Mean nearest-neighbour distance, shear modulus and transverse speed of sound of crystals of space group Fm-3m

The table lists the mean nearest-neighbour distance, shear modulus and transverse speed of sound of 6 crystals of space group Fm-3m, as calculated with optB88-vdW in SIESTA.

```
crystal     mean nearest-neighbour distance (Å)  shear modulus (GPa)  transverse speed of sound (km/s)
Cs2AgBiBr6                               3.0674                  9.7                               1.4
Cs2InAgBr6                               2.9883                 10.3                               1.5
SrYPb6                                   3.5191                 13.5                               1.2
Ba2ZrPbO6                                2.2877                 79.4                               3.4
Ba2TiPbO6                                2.1988                 83.5                               3.4
NbAlPb2O6                                2.1247                 90.7                               3.3
```

A larger mean nearest-neighbour distance is in general accompanied by a lower transverse speed of sound. The tendency is not followed by Ba2ZrPbO6 and NbAlPb2O6. Although the mean nearest-neighbour distance of Ba2ZrPbO6 is larger (2.2877 Å against 2.1247 Å), its transverse speed of sound is higher than that of NbAlPb2O6 (3.4 km/s against 3.3 km/s). The 3 crystals that contain oxygen have a mean transverse speed of sound of 3.4 km/s, against 1.4 km/s for the remaining ones.

It cannot be concluded from these calculations that all of the crystals can be made. Some exist only on paper.